# Computed maximum gap near the Fermi level, change in volume per atom and distance to the site's neighbours for point defects in crystals that contain germanium

Listed below are 10 point defects in crystals that contain germanium together with their maximum gap near the Fermi level, change in volume per atom and distance to the site's neighbours, as calculated with PBEsol using VASP 6.6.1.

```
crystal    crystal structure                                                                defect  max. gap near the Fermi level (eV)  change in volume (%)  mean distance to neighbours (Å)
SiGeO4                  Cmmm  In-doped, −2.25% biaxial strain in the (001) plane, cell of 24 atoms                               3.396                 2.959                            2.022
MgGeN2                  R-3m                                             S-doped, cell of 28 atoms                               1.676                 6.550                            2.345
Mg2SiGeO6                 R3                                            Bi-doped, cell of 40 atoms                               3.229                 5.924                            2.324
Si3GeO8                   C2                                             B-doped, cell of 24 atoms                               4.520                -6.101                            1.458
SiGeN2O                 P2_1                                                                 25% F                               1.602                 4.051                            2.069
CdGeO3                   R-3                                                              12.5% Sb                               1.388                 2.681                            2.368
Si3Ge2                  R-3m                                             P-doped, cell of 30 atoms                               0.395                -0.215                            2.397
GeSnO4                  Cmmm                                            Hf-doped, cell of 24 atoms                               1.287                 3.668                            2.059
Si9Ge5                   R3m                                                              6.67% Bi                               0.340                 1.412                            2.654
Mg2SiGeN4                 Pc                                             O-doped, cell of 32 atoms                               2.184                 1.167                            2.003
```

Among these crystals, B-doped Si3GeO8 has the largest maximum gap near the Fermi level, at 4.520 eV, and Si9Ge5 with 6.67% Bi the smallest, at 0.340 eV. For most pairs of crystals, the one with the larger distance to the site's neighbours has the smaller maximum gap near the Fermi level. S-doped MgGeN2 and Hf-doped GeSnO4 run against this tendency. S-doped MgGeN2 has the larger distance to the site's neighbours of the two (2.345 Å and 2.059 Å), while its maximum gap near the Fermi level is larger (1.676 eV and 1.287 eV).